Here are the minimum direct gap and volume per atom for 12 crystals of three elements. All values were calculated with LDA, using VASP.

| crystal | structure | minimum direct gap (eV) | volume per atom (Å³) |
|---|---|---|---|
| Ga3As2P | Imm2 | 0.933 | 21.2 |
| NaNbSe2 | P6_3/mmc | 1.274 | 19.4 |
| Al7AsP6 | R3m | 2.146 | 20.5 |
| SnSeS | C2/m | 0.901 | 23.3 |
| Si2GeN4 | P2_1/m | 3.937 | 10.9 |
| LaClO | P4/nmm | 3.820 | 18.3 |
| Hg4PbSe5 | Imm2 | 0.656 | 29.8 |
| SiGeO4 | P321 | 3.669 | 16.6 |
| Mg5CdTe6 | C2 | 1.132 | 25.9 |
| WTeSe | P6_3mc | 1.413 | 21.7 |
| K4CdP2 | R-3m | 0.991 | 33.2 |
| Zr3HfSe8 | P-43m | 0.362 | 22.7 |

The smallest minimum direct gap belongs to Zr3HfSe8, at 0.362 eV. The largest belongs to Si2GeN4, at 3.937 eV. On the whole, the minimum direct gap tends to be smaller where the volume per atom is larger. K4CdP2 and Zr3HfSe8 go against this. The volume per atom of K4CdP2 is larger (33.2 Å³ against 22.7 Å³), but its minimum direct gap is larger than that of Zr3HfSe8 (0.991 eV against 0.362 eV). Mg5CdTe6 and Ga3As2P go against the tendency as well: Mg5CdTe6 has the larger volume per atom (25.9 Å³ against 21.2 Å³), yet its minimum direct gap of 1.132 eV is larger than the 0.933 eV of Ga3As2P. If you separate the 5 crystals that contain selenium from the others, the mean minimum direct gap comes to 0.921 eV for them and 2.375 eV for the rest.